Crystals of two elements with their calculated Poisson's ratio, Drude plasma energy, Young's modulus and product of resistivity and mean free path

Listed are 16 crystals of two elements and their Poisson's ratio, Drude plasma energy, Young's modulus and product of resistivity and mean free path. The calculations used PBE and were carried out in VASP.

```
crystal     structure  Poisson's ratio  Drude plasma energy (eV)  Young's modulus (GPa)  resistivity × mean free path (×10⁻¹⁶ Ω m²)
PtW3       Cu3Au type             0.32                     7.085                 321.02                                        6.28
AgPt3      Cu3Au type             0.36                     6.355                 171.04                                        6.88
ZrB         rock salt             0.28                     6.706                 213.14                                        7.28
MnPt3      Cu3Au type             0.31                     5.949                 241.82                                        7.72
ZrIr3      Cu3Au type             0.26                     6.037                 384.77                                        8.14
MgAg3      Cu3Au type             0.34                     8.669                  73.58                                        8.70
FeSe        NiAs type             0.30                     5.366                  94.67                                        9.29
In3Ni          P4/mmm             0.40                     6.893                  29.11                                        9.91
AlNi3      Cu3Au type             0.30                     4.311                 221.85                                        9.92
Ga2Au    antifluorite             0.39                     7.496                  44.99                                       10.28
AlAg             R-3m             0.39                     7.414                  58.87                                       10.40
InMo3           Fm-3m             0.40                     4.557                 117.48                                       10.65
ZnPt           P4/mmm             0.34                     7.290                 171.61                                       10.78
MnPd           P4/mmm             0.33                     5.988                 135.19                                       10.90
ZrN         NiAs type             0.26                     5.074                 359.23                                       12.81
ScAl        CsCl type             0.28                     3.507                 102.24                                       19.91
```

The mean Poisson's ratio is 0.27 for the 3 crystals that contain zirconium and 0.34 for all others. As a rule here, the Young's modulus is lower in crystals whose Poisson's ratio is higher. Compare ZnPt with FeSe. With 0.34 against 0.30, ZnPt has the higher Poisson's ratio. Its Young's modulus, however, is higher, at 171.61 GPa against 94.67 GPa.